**Calculated maximum gap near the Fermi level and substitution energy for cadmium-doped crystals that contain arsenic**

Below you will find 8 cadmium-doped crystals that contain arsenic, each with its maximum gap near the Fermi level and substitution energy as calculated in VASP with PBEsol.

| crystal | crystal structure | defect | max. gap near the Fermi level (eV) | substitution energy (eV) |
|---|---|---|---|---|
| Al4As3P | Pmm2 | Cd-doped, cell of 32 atoms | 1.063 | 1.61 |
| Al5As4P | R3m | Cd-doped, cell of 30 atoms | 0.990 | 1.58 |
| GaAlAs2 | R3m | Cd-doped, cell of 28 atoms | 0.854 | 1.23 |
| Ga3AsP2 | Cmc2_1 | Cd-doped, cell of 24 atoms | 0.828 | 1.33 |
| AlIn5AsP5 | P3m1 | Cd-doped, cell of 48 atoms | 0.574 | 1.38 |
| Ga2AsP | P3m1 | Cd-doped, cell of 36 atoms | 0.412 | 1.17 |
| Ga3AlAs4 | Cm | Cd-doped, cell of 32 atoms | 0.386 | 1.32 |
| Li2Mg2BiAs | P-4m2 | Cd-doped, cell of 24 atoms | 0.356 | 0.70 |

Of the crystals in the table, Cd-doped Al4As3P has the largest maximum gap near the Fermi level (1.063 eV) and Cd-doped Li2Mg2BiAs the smallest maximum gap near the Fermi level (0.356 eV). On the whole, the substitution energy goes up with the maximum gap near the Fermi level: where the maximum gap near the Fermi level is larger, the substitution energy is mostly higher too. The tendency does not hold for Cd-doped GaAlAs2 and Cd-doped AlIn5AsP5. Although Cd-doped GaAlAs2 has a larger maximum gap near the Fermi level (0.854 eV against 0.574 eV), its substitution energy (1.23 eV) is lower than that of Cd-doped AlIn5AsP5 (1.38 eV). If you separate out the 5 crystals that contain phosphorus, their mean maximum gap near the Fermi level is 0.773 eV, compared with 0.532 eV for the rest. All defects here are neutral. Their energies are for atoms exchanged with the pure elements.